The density and degree of spin polarisation near the Fermi level of crystals that contain hafnium from calculation

Using VASP 6.6.1 and PBE, we determined the density and degree of spin polarisation near the Fermi level of 8 crystals that contain hafnium. The table summarizes these results.

```json
[
  {"crystal": "Ba2HfCrO6", "structure": "P4/mmm", "density (g/cm³)": 7.303, "degree of spin polarisation (%)": 100.0},
  {"crystal": "Hf2TiS6", "structure": "Immm", "density (g/cm³)": 5.711, "degree of spin polarisation (%)": 57.6},
  {"crystal": "ScHfCo2", "structure": "Heusler", "density (g/cm³)": 9.125, "degree of spin polarisation (%)": 46.2},
  {"crystal": "HfNbFe4", "structure": "F-43m", "density (g/cm³)": 10.042, "degree of spin polarisation (%)": 29.5},
  {"crystal": "HfMnW", "structure": "Imma", "density (g/cm³)": 14.129, "degree of spin polarisation (%)": 20.6},
  {"crystal": "Hf3CrC2N2", "structure": "P4mm", "density (g/cm³)": 11.423, "degree of spin polarisation (%)": 19.6},
  {"crystal": "HfMn", "structure": "WC type", "density (g/cm³)": 10.829, "degree of spin polarisation (%)": 13.2},
  {"crystal": "HfCo", "structure": "CsCl type", "density (g/cm³)": 12.476, "degree of spin polarisation (%)": 12.8}
]
```

The density tended to fall as the degree of spin polarisation near the Fermi level rose. Against this tendency, the degree of spin polarisation near the Fermi level of HfMnW (20.6 %) exceeded that of HfMn (13.2 %), while the density of HfMnW, at 14.129 g/cm³, was higher than that of HfMn, at 10.829 g/cm³. Of the crystals listed, Ba2HfCrO6 had the highest degree of spin polarisation near the Fermi level (100.0 %) and HfCo the lowest (12.8 %).